Below are 6 crystals of space group R3m with their volume per atom, Poisson's ratio and Debye temperature. I computed every value in CP2K 2026.2 at the optB88-vdW level.

```
crystal    volume per atom (Å³)  Poisson's ratio  elastic Debye temperature (K)
In2SbAs                   33.50             0.29                         199.24
AlGa3Sb3P                 27.81             0.24                         281.04
Al3GaSb3P                 27.65             0.25                         309.86
InBSb2                    27.54             0.30                         218.11
Al2SbAs                   26.83             0.24                         330.05
LiAgCl2                   23.76             0.42                         130.46
```

Crystals with a higher Debye temperature mostly have a lower Poisson's ratio. This does not hold for Al3GaSb3P and AlGa3Sb3P: Al3GaSb3P has the higher Debye temperature of the two, 309.86 K against 281.04 K, and still the higher Poisson's ratio, 0.25 against 0.24. I split the table into the 3 crystals that contain aluminium and the others. The mean Debye temperature is 306.98 K for the first group and 182.60 K for the second.